Computed linear thermal expansion coefficient at 300 K and formation energy of crystals that contain sulfur

We report the linear thermal expansion coefficient at 300 K and formation energy of 10 crystals that contain sulfur. Each value was calculated with PBEsol, as implemented in VASP.

```
crystal,structure,linear thermal expansion at 300 K (×10⁻⁶/K),formation energy (eV/atom)
RbCu4S3,P4/mmm,29,-0.454
Sn3Te2S,P-3m1,23,-0.331
Li8SeS3,Pm-3m,22,-1.330
MgPb2SeS2,P-3m1,18,-0.789
La4Te3S,Pm-3m,14,-1.671
La4Se3S,Pm-3m,11,-2.068
La3YS4,Pm-3m,10,-2.185
Zn2TeS,R3m,9,-0.530
FeSeS,Pmn2_1,8,-0.567
Zn3HgS4,P-43m,6,-0.638
```

The largest linear thermal expansion coefficient at 300 K in the set belongs to RbCu4S3, at 29 ×10⁻⁶/K, while Zn3HgS4 has the smallest linear thermal expansion coefficient at 300 K, at 6 ×10⁻⁶/K. Across these crystals, the linear thermal expansion coefficient at 300 K does not follow the formation energy in any clear way.